For 6 films with (001) faces I have put together the net spin moment per atom, mean nearest-neighbour distance and density of states near the Fermi level below. None of these numbers are measured. They come from LDA calculations run in Quantum ESPRESSO 7.5.

```
crystal          crystal structure                     film  net moment per atom (μB)  mean nearest-neighbour distance (Å)  DOS within 0.2 eV of the Fermi level (states/eV per atom)
Ti3Se2O4(001)                    –   9 Å, Se at the surface                     0.067                                 1.95                                                      0.517
MnGe(001)                    P2_13                    9.2 Å                     0.790                                 2.36                                                      0.694
Co4Cu(001)                    Immm                   18.2 Å                     1.278                                 2.38                                                      1.022
Ti4CuSi3(001)                    –  10 Å, Cu at the surface                     0.025                                 2.42                                                      0.965
Ti4AlSi3(001)                    –  10 Å, Al at the surface                     0.076                                 2.46                                                      0.925
CoNi2CuPt2(001)                  –  12 Å, Co at the surface                     0.548                                 2.48                                                      1.333
```

The mean nearest-neighbour distance ranges from 1.95 Å for Ti3Se2O4(001) up to 2.48 Å for CoNi2CuPt2(001). There is a tendency for a higher density of states near the Fermi level to go with a larger mean nearest-neighbour distance. It is a tendency, not a strict rule. An example that does not fit is Co4Cu(001), whose density of states near the Fermi level of 1.022 states/eV per atom is higher than the 0.925 states/eV per atom of Ti4AlSi3(001), while its mean nearest-neighbour distance, at 2.38 Å, is smaller than the 2.46 Å of Ti4AlSi3(001).